The table below lists the mean nearest-neighbour distance and band gap of 12 crystals of space group I-4, calculated with rSCAN in VASP.

```
crystal	mean nearest-neighbour distance (Å)	band gap (eV)
Ge5SnPb4	2.71	0.00
CaMgPb2P4	2.62	0.76
Si4Ge5Sn	2.43	0.78
AlGaCu2Se4	2.41	0.98
SiPbO4	1.70	2.16
BSbO4	1.54	3.38
SnSiO4	1.67	3.97
BaW2PbO8	1.94	4.00
TiSiO4	1.65	4.49
BAsO4	1.50	5.36
SiGeO4	1.64	5.42
BPO4	1.47	8.27
```

Of all entries, BPO4 shows the largest band gap and Ge5SnPb4 the smallest, with values of 8.27 eV and 0.00 eV. In general, a larger band gap goes with a smaller mean nearest-neighbour distance, although the trend is not strict.

The trend does not hold for BaW2PbO8 and BSbO4. Although the band gap of BaW2PbO8 is larger, at 4.00 eV compared with 3.38 eV, its mean nearest-neighbour distance is larger: 1.94 Å against 1.54 Å. When one element is exchanged for the next member further down its group, as in BPO4 8.27 eV, BAsO4 5.36 eV, BSbO4 3.38 eV, the band gap drops each time. Averaged over the 8 crystals that contain oxygen, the band gap is 4.63 eV. For the remaining crystals the mean is 0.63 eV.